### Calculated defect formation energy, outward shift of the neighbours and gap between filled and empty levels of point defects in crystals that contain sulfur

The table lists the defect formation energy, outward shift of the neighbours and gap between filled and empty levels of 10 point defects in crystals that contain sulfur, calculated with PBEsol in VASP 6.6.1.

| crystal | crystal structure | defect | defect formation energy (eV) | mean outward shift of neighbours (Å) | gap between filled and empty levels (eV) |
|---|---|---|---|---|---|
| Cd5HgS6 | Pm | S vacancy (site 3 of 6), cell of 23 atoms | 1.97 | −0.25 | 1.00 |
| ZnCd2Te2S | P3m1 | Te-on-Cd antisite (next to 3 S and 1 Te), cell of 24 atoms | 2.64 | 0.13 | 0.38 |
| ReTeS | F-43m | S-on-Te antisite, cell of 24 atoms | −0.02 | −0.07 | 0.00 |
| ZrHf2Se3S3 | – | Se vacancy (next to 1 Hf and 2 Zr), sheet, cell of 26 atoms | 2.88 | 0.33 | 0.00 |
| Zn2SeS | R3m | S-on-Zn antisite (next to 1 S and 3 Se), cell of 28 atoms | 3.44 | 0.11 | 1.29 |
| KCu3S2 | C2/m | S-on-Cu antisite (10-fold site), cell of 36 atoms | 1.17 | 0.11 | 0.00 |
| Zn4Te3S | P-43m | Te-on-Zn antisite, cell of 32 atoms | 2.66 | 0.28 | 0.69 |
| PtSn3SeS7 | R3m | S vacancy (site 3 of 3), cell of 23 atoms | 1.92 | 0.06 | 0.27 |
| ReSeS | F-43m | Re vacancy, cell of 23 atoms | 3.05 | −0.03 | 0.00 |
| MgZn3HgS5 | R3m | S vacancy (next to 4 Zn), cell of 29 atoms | 3.70 | −0.20 | 1.13 |

The largest outward shift of the neighbours in the table belongs to the Se vacancy in ZrHf2Se3S3 (0.33 Å), the smallest to the S vacancy in Cd5HgS6 (−0.25 Å). No clear trend connects the gap between filled and empty levels with the outward shift of the neighbours here. Only neutral defects are considered. Their energies assume atoms are exchanged with the pure elements.